**Calculated Poisson's ratio, longitudinal speed of sound, Young's modulus and extinction coefficient at 589 nm for crystals that contain scandium**

This table gives 9 crystals that contain scandium with their Poisson's ratio, longitudinal speed of sound, Young's modulus and extinction coefficient at 589 nm, calculated in VASP with PBEsol.

\begin{tabular}{lrrrrr}
\hline
crystal & structure & Poisson's ratio & longitudinal speed of sound (km/s) & Young's modulus (GPa) & extinction coefficient at 589 nm \\
\hline
YScC3N6 & Cm & 0.31 & 7.4 & 129.76 & 0.011 \\
LaScAl2O6 & P-3m1 & 0.33 & 7.6 & 185.16 & 0.000 \\
Sc3Ga5N8 & I-4m2 & 0.34 & 7.1 & 162.88 & 0.000 \\
ScAl2Ag3O6 & C2/m & 0.34 & 6.1 & 147.06 & 0.003 \\
ScN & zinc blende & 0.37 & 7.8 & 120.12 & 0.001 \\
ScAg2AsS4 & P2/m & 0.38 & 4.7 & 64.71 & 2.404 \\
ScAg2SbS4 & P2/m & 0.38 & 4.5 & 58.80 & 2.053 \\
ScAg2BiS4 & P2/m & 0.39 & 4.1 & 52.61 & 1.945 \\
ScInAg2S4 & P2/m & 0.40 & 3.8 & 29.63 & 0.355 \\
\hline
\end{tabular}

Replacing one element by the next of its group, going down, lowers extinction coefficient at 589 nm each time: ScAg2AsS4 2.404, ScAg2SbS4 2.053, ScAg2BiS4 1.945. Young's modulus tends to be lower where extinction coefficient at 589 nm is higher. ScAg2AsS4 and ScInAg2S4 go against this: ScAg2AsS4 has the higher extinction coefficient at 589 nm (2.404 against 0.355) but the higher Young's modulus (64.71 GPa against 29.63 GPa). For the 4 crystals that contain sulfur, mean extinction coefficient at 589 nm is 1.689. For all others it is 0.003.